### Computed band gap, mean nearest-neighbour distance and surface energy for films that contain phosphorus

Listed here are 9 films that contain phosphorus together with their band gap, mean nearest-neighbour distance and surface energy. All values were obtained from PBE calculations carried out in VASP.

\begin{tabular}{lrrrrr}
\hline
crystal & crystal structure & film & band gap (eV) & mean nearest-neighbour distance (Å) & surface energy (J/m²) \\
\hline
Sn4P3(10-11) & R-3m & 3.5 Å & 0.000 & 2.6754 & 0.40 \\
GaInAsP(100) & Pmn2\_1 & 4.1 Å & 1.734 & 2.4107 & 0.44 \\
In3SbP2(11-20) & P3m1 & 6.6 Å & 0.613 & 2.6163 & 0.45 \\
Ga2In3As4P(11-20) & R3m & 6.3 Å & 0.523 & 2.5254 & 0.51 \\
Al4SbAsP2(11-20) & R3m & 4.1 Å & 1.936 & 2.3832 & 0.52 \\
GaAlP2(010) & Pmc2\_1 & 6.7 Å & 1.611 & 2.3166 & 0.61 \\
CaZrPN(11-20) & R3m & 3.5 Å & 1.711 & 2.2308 & 0.71 \\
GaP(0001) & R-3m & 12.9 Å & 0.000 & 2.3415 & 1.39 \\
VP(10-10) & NiAs type & 10.9 Å & 0.000 & 2.3543 & 1.62 \\
\hline
\end{tabular}

Among these crystals, VP(10-10) shows the highest surface energy (1.62 J/m²), while Sn4P3(10-11) shows the lowest (0.40 J/m²). A larger mean nearest-neighbour distance tends to go with a lower surface energy, although the relation is not strict. Compared with GaAlP2(010), VP(10-10) has a larger mean nearest-neighbour distance (2.3543 Å versus 2.3166 Å) but a higher surface energy (1.62 J/m² versus 0.61 J/m²), contrary to the general pattern. Averaged over the 3 crystals that contain indium, the surface energy is 0.47 J/m². The remaining crystals give a mean of 0.88 J/m².